### The distance to the site's neighbours and change in volume per atom of bismuth-doped crystals that contain tin from calculation

The table below collects the distance to the site's neighbours and change in volume per atom of 10 bismuth-doped crystals that contain tin, all of which were calculated at the PBEsol level with Quantum ESPRESSO.

<table>
<tr><th>crystal</th><th>crystal structure</th><th>defect</th><th>mean distance to neighbours (Å)</th><th>change in volume (%)</th></tr>
<tr><td>GeSnO4</td><td>Cmmm</td><td>Bi-doped, cell of 24 atoms</td><td>2.1716</td><td>6.8</td></tr>
<tr><td>Si2Ge3SnN8</td><td>Imm2</td><td>Bi-doped, cell of 28 atoms</td><td>2.2456</td><td>6.7</td></tr>
<tr><td>Si3Sn3N8</td><td>Pm</td><td>Bi-doped, cell of 28 atoms</td><td>2.2003</td><td>5.6</td></tr>
<tr><td>GeSn3O8</td><td>Pmmm</td><td>Bi-doped, cell of 24 atoms</td><td>2.1726</td><td>3.5</td></tr>
<tr><td>CdSnO3</td><td>R32</td><td>Bi-doped, cell of 30 atoms</td><td>2.2397</td><td>2.0</td></tr>
<tr><td>SiGeSn2</td><td>R3m</td><td>Bi-doped, cell of 28 atoms</td><td>2.7459</td><td>1.6</td></tr>
<tr><td>PtSn2</td><td>fluorite</td><td>Bi-doped, cell of 24 atoms</td><td>2.8876</td><td>1.2</td></tr>
<tr><td>SnC</td><td>I-4m2</td><td>Bi-doped, −1.5% biaxial strain in the (001) plane, cell of 32 atoms</td><td>2.3075</td><td>1.1</td></tr>
<tr><td>PtSn</td><td>NiAs type</td><td>Bi-doped, cell of 32 atoms</td><td>2.8164</td><td>0.8</td></tr>
<tr><td>Sn2SbCl</td><td>R-3m</td><td>Bi-doped, cell of 28 atoms</td><td>3.0974</td><td>0.5</td></tr>
</table>

On the whole, the change in volume per atom and the distance to the site's neighbours move in opposite directions: where the change in volume per atom is larger, the distance to the site's neighbours is usually smaller. One departure from the trend concerns Bi-doped Si2Ge3SnN8 and Bi-doped GeSn3O8. Although the change in volume per atom of Bi-doped Si2Ge3SnN8 is larger, at 6.7 % compared with 3.5 %, its distance to the site's neighbours is larger, 2.2456 Å against 2.1726 Å. For the 4 crystals that contain germanium, the mean change in volume per atom comes to 4.7 %, and for the remaining crystals to 1.9 %. Of the crystals in the table, Bi-doped GeSnO4 has the largest change in volume per atom, at 6.8 %, while Bi-doped Sn2SbCl has the smallest, at 0.5 %.